### Films with (110) faces: ionisation energy, electron affinity and band gap

For each of 7 films with (110) faces, the ionisation energy, electron affinity and band gap were calculated with PBE in SIESTA and entered in the table below. Geometries were taken from a prior relaxation with PBEsol.

```
crystal        crystal structure             film  ionisation energy (eV)  electron affinity (eV)  band gap (eV)
Li4PC2N3(110)               Amm2            4.0 Å                   4.872                   1.372          3.501
MgZnHF3(110)                Cmcm            9.0 Å                   7.583                   2.020          5.563
Sc3Ga2N5(110)             I4/mmm            6.6 Å                   3.722                   2.887          0.835
GeSn(110)            zinc blende  8.6 Å, H-capped                   4.403                   3.532          0.871
Pb4Se3S(110)              P4/mmm            9.1 Å                   4.329                   3.574          0.755
HfGeTe4(110)              Cmc2_1            7.7 Å                   4.724                   4.105          0.620
InN(110)             zinc blende            7.0 Å                   5.136                   4.405          0.732
```

No crystal in the table exceeds MgZnHF3(110) in band gap (5.563 eV), and none falls below HfGeTe4(110) (0.620 eV). On the whole, the band gap is smaller where the electron affinity is larger. A departure from this is found for MgZnHF3(110) and Li4PC2N3(110). Although the electron affinity of MgZnHF3(110) is larger (2.020 eV versus 1.372 eV), its band gap is larger (5.563 eV versus 3.501 eV).